**Crystals of space group P3m1 and their formation energies**

We consider here 17 crystals of space group P3m1, whose formation energies were computed with PBEsol in VASP and are listed in the table that follows. The mean atomic mass requires no calculation, being determined by the composition.

| crystal | mean atomic mass (u) | formation energy (eV/atom) |
|---|---|---|
| IrRu | 146.6 | -0.0266 |
| Ta3VC2N2 | 80.7 | -0.7867 |
| Cr3Al2WC2 | 52.2 | -0.1763 |
| NbSi3Ge2C2 | 43.3 | 0.0947 |
| FeCo3Ni2 | 58.3 | 0.0173 |
| Y4AlGaAs6 | 75.2 | -0.6962 |
| AlIn2SbAs2 | 88.0 | -0.1713 |
| SiSn3 | 96.1 | 0.1147 |
| Cd2HgTe3 | 134.7 | -0.2982 |
| ZrHfGeSe6 | 90.7 | -0.6903 |
| YAgTeO | 85.1 | -1.3999 |
| Si5GeC6 | 23.8 | -0.1578 |
| SrAlGeH | 47.1 | -0.5460 |
| Zn5CdTe5O | 91.1 | -0.3879 |
| Zn2Be2SeS3 | 40.5 | -0.8480 |
| Si7C5 | 21.4 | 0.1021 |
| Zn4TeSe3 | 78.3 | -0.5739 |

The formation energy ranges from -1.3999 eV/atom for YAgTeO to 0.1147 eV/atom for SiSn3. One looks in vain here for a systematic link between the mean atomic mass and the formation energy. For the other crystals the mean formation energy is -0.5065 eV/atom, while for the 4 that contain silicon it is 0.0384 eV/atom.

Not all of these crystals need be obtainable in practice, and calculations of this sort cannot settle the matter. Some exist only on paper.